# Films with (11-20) faces: surface energy, minimum direct gap and ionisation energy

For 11 films with (11-20) faces I computed the surface energy, minimum direct gap and ionisation energy using PBEsol as implemented in VASP. The values are collected below.

\begin{tabular}{lrrrrr}
\hline
crystal & crystal structure & film & surface energy (J/m²) & minimum direct gap (eV) & ionisation energy (eV) \\
\hline
ScZnAlO4(11-20) & R3m & 8.0 Å & 1.23 & 3.2 & 5.9 \\
Cd2PI(11-20) & R3m & 4.3 Å & 0.22 & 2.5 & 5.7 \\
GaAs(11-20) & wurtzite & 6.0 Å & 0.65 & 1.3 & 5.3 \\
InAlN2(11-20) & R3m & 8.2 Å & 1.57 & 0.9 & 5.2 \\
GaIn2As3(11-20) & P3m1 & 4.2 Å & 0.46 & 1.7 & 5.2 \\
AlIn2Sb2As(11-20) & P3m1 & 8.9 Å & 0.49 & 0.9 & 4.8 \\
ScAlGaN3(11-20) & P3m1 & 4.8 Å & 1.79 & 1.5 & 4.5 \\
CuH(11-20) & wurtzite & 5.7 Å & 0.54 & 1.5 & 4.3 \\
LaLuY2O6(11-20) & P3m1 & 7.4 Å & 1.27 & 2.9 & 4.3 \\
SrAl2Si2(11-20) & P-3m1 & 4.2 Å & 0.89 & 0.9 & 4.1 \\
Ba2Ag2BiP(11-20) & P-6m2 & 4.7 Å & 0.62 & 0.8 & 3.4 \\
\hline
\end{tabular}

I see no clear relation between the ionisation energy and the surface energy in this table.